Listed below are 15 point defects in crystals that contain magnesium together with their distance to the site's neighbours and substitution energy, as calculated in VASP at the r2SCAN level.

```
crystal      crystal structure                      defect  mean distance to neighbours (Å)  substitution energy (eV)
MgTiO3                     R3c  In-doped, cell of 40 atoms                             2.08                       7.3
Mg2ZnO3                 I4/mmm   H-doped, cell of 30 atoms                             2.15                       6.5
MgTe                  wurtzite  Mo-doped, cell of 48 atoms                             2.81                       4.3
MgO2                      Pa-3   B-doped, cell of 48 atoms                             1.26                       3.7
Mg7ZnO8                   P2/m   F-doped, cell of 32 atoms                             2.22                       2.8
MgZn2CdO4                 Amm2  Ag-doped, cell of 32 atoms                             2.21                       2.7
Mg2Cd4TeSe5               P3m1  Al-doped, cell of 48 atoms                             2.54                       2.3
MgGa2SiN4                I-42m  In-doped, cell of 40 atoms                             2.12                       1.4
MgSe2                     Pa-3   I-doped, cell of 24 atoms                             2.86                       0.9
MgCdS2                    R-3m  In-doped, cell of 28 atoms                             2.72                       0.8
LiMgPtSn                 F-43m  Zn-doped, cell of 32 atoms                             2.70                       0.7
SrMg2Sb2                 P-3m1  Cd-doped, cell of 30 atoms                             2.91                       0.7
MgCuSi                   P-62m  Sn-doped, cell of 27 atoms                             2.76                       0.2
BaMg2                 P6_3/mmc  La-doped, cell of 36 atoms                             3.83                       0.1
MgMn                 CsCl type  Zn-doped, cell of 32 atoms                             2.80                      -0.1
```

There is a tendency, rather than a strict rule, for a larger distance to the site's neighbours to accompany a lower substitution energy. One case running against this is Mo-doped MgTe, whose distance to the site's neighbours (2.81 Å) exceeds that of In-doped MgGa2SiN4 (2.12 Å) while its substitution energy (4.3 eV) is higher than that of In-doped MgGa2SiN4 (1.4 eV). Defect energies are for neutral defects, with atoms exchanged with the pure elements.